Calculated with PBEsol in the unnamed plane-wave code: lattice parameter b and minimum optical phonon frequency for 9 crystals of space group P-1.

```
crystal,b (Å),min. optical phonon at Γ (cm⁻¹)
TaVO5,5.3960,72.6
NbAlO4,7.4883,81.3
RbKAs2F12,5.0028,23.7
LiGaMo2O8,7.1557,73.9
LuV4AgO12,7.0954,66.3
KTlAs2F12,5.0015,24.1
Ba2LaRuO6,5.9696,52.9
TaVS5,6.8024,85.7
TaVSe5,7.1523,61.0
```

Of all entries, TaVS5 has the highest minimum optical phonon frequency, 85.7 cm⁻¹, and RbKAs2F12 the lowest minimum optical phonon frequency, 23.7 cm⁻¹. Crystals with a higher minimum optical phonon frequency mostly have a larger lattice parameter b, with some exceptions. TaVO5 and TaVSe5 go against this: TaVO5 has the higher minimum optical phonon frequency (72.6 cm⁻¹ against 61.0 cm⁻¹) but the smaller lattice parameter b (5.3960 Å against 7.1523 Å). A further exception is TaVS5 versus LiGaMo2O8. Despite the higher minimum optical phonon frequency of TaVS5, 85.7 cm⁻¹ against 73.9 cm⁻¹, its lattice parameter b is smaller, 6.8024 Å against 7.1557 Å. TaVO5 72.6 cm⁻¹, TaVS5 85.7 cm⁻¹, TaVSe5 61.0 cm⁻¹: going down the group, minimum optical phonon frequency shows no steady trend.